For 13 crystals that contain oxygen I calculated the linear thermal expansion coefficient at 300 K, heat capacity at 300 K and isotopically pure lattice thermal conductivity at 300 K with PET-OMAD-S, running the calculations in UPET. The table lists the results.

| crystal | structure | linear thermal expansion at 300 K (×10⁻⁶/K) | isobaric heat capacity at 300 K (J/(K·mol of atoms)) | lattice thermal conductivity at 300 K, single isotopes (W/(m K)) |
|---|---|---|---|---|
| ScPO4 | I4_1/amd | 5.09 | 16.5 | 16.29 |
| GeO2 | I-42d | 1.03 | 17.8 | 14.20 |
| RbTlO2 | R-3m | 16.09 | 23.1 | 3.70 |
| BNO4 | I-4 | 6.19 | 12.6 | 76.47 |
| Ba2ZnTeO6 | Fm-3m | 13.76 | 21.5 | 3.07 |
| NaTlO2 | R-3m | 20.50 | 22.8 | 4.66 |
| Na2HgO2 | I4/mmm | 25.06 | 22.5 | 4.52 |
| Zn4Se3O | P-43m | 6.93 | 23.2 | 9.79 |
| TiO2 | P2_1/c | 7.57 | 18.3 | 10.09 |
| MgZn2O3 | P3m1 | 3.94 | 19.6 | 35.31 |
| MgCO3 | R-3c | 9.53 | 15.3 | 16.94 |
| BeO | wurtzite | 5.04 | 13.3 | 353.59 |
| ZnO | rock salt | 17.94 | 22.5 | 7.12 |

I find the highest heat capacity at 300 K for Zn4Se3O (23.2 J/(K·mol of atoms)) and the lowest heat capacity at 300 K for BNO4 (12.6 J/(K·mol of atoms)). As a rule, the heat capacity at 300 K is lower where the isotopically pure lattice thermal conductivity at 300 K is higher, though not in every case. This does not hold for Zn4Se3O and Ba2ZnTeO6: Zn4Se3O has the higher isotopically pure lattice thermal conductivity at 300 K of the two, 9.79 W/(m K) against 3.07 W/(m K), and still the higher heat capacity at 300 K, 23.2 J/(K·mol of atoms) against 21.5 J/(K·mol of atoms).